Below are 8 crystals of space group R3 that contain oxygen. For each one the table gives the elastic constant C13, elastic constant C12, effective hole mass and lattice parameter c, as calculated with LDA in VASP 6.6.1.

| crystal | C13 (GPa) | C12 (GPa) | hole mass (mₑ) | c (Å) |
|---|---|---|---|---|
| MgZnGe2O6 | 104 | 160.54 | 2.101 | 13.66 |
| MgZnSi2O6 | 100 | 165.03 | 2.101 | 13.54 |
| MgZnSn2O6 | 103 | 149.54 | 1.935 | 13.93 |
| SnPbBi2O6 | 62 | 149.37 | 1.314 | 14.67 |
| ZnCdSn2O6 | 106 | 159.33 | 2.367 | 14.21 |
| LaScAlBiO6 | 85 | 150.59 | 3.387 | 13.50 |
| Li2NbBiO6 | 26 | 89.63 | 1.992 | 13.97 |
| Li2TaSbO6 | 104 | 53.96 | 1.868 | 13.61 |

For effective hole mass, the extremes are LaScAlBiO6 (3.387 mₑ), with the largest value, and SnPbBi2O6 (1.314 mₑ), with the smallest value. A larger effective hole mass mostly comes with a higher elastic constant C12 in this table, though not in every case. Exceptions exist. Take LaScAlBiO6: its effective hole mass, 3.387 mₑ, is larger than that of MgZnSi2O6, 2.101 mₑ. Yet its elastic constant C12, 150.59 GPa, is lower than that of MgZnSi2O6, 165.03 GPa.